Formation energy and volume per atom of crystals of space group Pmm2

Calculations with r2SCAN in VASP gave the formation energy and volume per atom of the 11 crystals of space group Pmm2 listed here. Mean atomic masses were taken from the formulas and did not come from the calculations.

```
crystal	formation energy (eV/atom)	volume per atom (Å³)	mean atomic mass (u)
Hf2TiVO8	-3.4107	12.491	48.65
ZrTiSn2O6	-2.5645	13.779	47.25
NiPdSiGe	-0.2752	13.618	66.46
CoPdSbAs	-0.2007	17.001	90.51
Co2Pd2BiSbAs2	-0.1149	17.499	101.41
InCu6Bi	0.1029	14.922	88.13
Ag3Sb	0.1085	19.700	111.34
CuRu3	0.2366	13.162	91.69
ZrSiC2	0.3750	12.618	35.83
SiC	0.4898	10.655	20.05
MnFe3	0.5908	9.974	55.62
```

As a tendency, the mean atomic mass was higher for crystals with a larger volume per atom. ZrSiC2 and MnFe3 did not follow this tendency. ZrSiC2 had the larger volume per atom of the two (12.618 Å³ against 9.974 Å³), but its mean atomic mass of 35.83 u was lower than the 55.62 u of MnFe3. Another exception was found for ZrTiSn2O6 and CuRu3. The volume per atom of ZrTiSn2O6, 13.779 Å³, was larger than that of CuRu3, 13.162 Å³, but the mean atomic mass of ZrTiSn2O6, 47.25 u, was lower than that of CuRu3, 91.69 u.